# Formation energy and volume per atom of crystals that contain mercury

For 7 crystals that contain mercury I calculated the formation energy and volume per atom with MACE-MPA-0, using MACE, and collected the results below.

```
crystal,structure,formation energy (eV/atom),volume per atom (Å³)
V3Hg8Pd,P4/mmm,0.28,19.871
Hg2PbS3,P-3m1,-0.14,23.267
Hg2TeSe,R3m,-0.19,34.110
Ba2SrCa3Hg4,Pm,-0.43,35.984
Cd2HgS3,P6_3mc,-0.47,26.591
CdHgIr2O6,Amm2,-0.77,12.201
KHgO,C2/m,-0.81,26.017
```

Formation energy and volume per atom show no clear connection in this set of crystals. Of all the crystals here, KHgO has the lowest formation energy, -0.81 eV/atom, and V3Hg8Pd the highest, 0.28 eV/atom.